This table gives outward shift of the neighbours and maximum atomic spin moment for 9 oxygen vacancies. None of these values are measured. They come from PBE calculations carried out in VASP 6.6.1.

| crystal | crystal structure | defect | mean outward shift of neighbours (Å) | max. spin moment of an atom (μB) |
|---|---|---|---|---|
| Nb2O5 | C2/c | O vacancy (next to 2 Nb), cell of 27 atoms | 0.230 | 0.377 |
| NaGdO2 | I4_1/amd | O vacancy, cell of 31 atoms | 0.035 | 6.767 |
| AlFeBi2O6 | R3 | O vacancy (3-fold site), cell of 29 atoms | 0.198 | 3.783 |
| BeCo2O3 | Imm2 | O vacancy (next to 1 Be), cell of 29 atoms | 0.334 | 2.245 |
| Fe4O3F5 | Amm2 | O vacancy (site 3 of 3), cell of 23 atoms | 0.316 | 3.636 |
| LuVO4 | I4_1/a | O vacancy, cell of 23 atoms | 0.115 | 1.337 |
| TiVO4 | Cmmm | O vacancy (next to 2 Ti and 1 V), cell of 23 atoms | 0.283 | 1.435 |
| Hf2VAlO8 | I-4 | O vacancy (next to 1 Al), cell of 23 atoms | 0.687 | 0.946 |
| Cu4O3 | I4_1/amd | O vacancy (site 1 of 2), cell of 27 atoms | -0.097 | 0.203 |

Of all the crystals listed, the O vacancy in Hf2VAlO8 has the largest outward shift of the neighbours, at 0.687 Å. The smallest value belongs to the O vacancy in Cu4O3, at -0.097 Å. The maximum atomic spin moment and the outward shift of the neighbours do not appear to be related in any clear way for these crystals. The mean outward shift of the neighbours is 0.362 Å for the 3 crystals that contain vanadium and 0.169 Å for all others.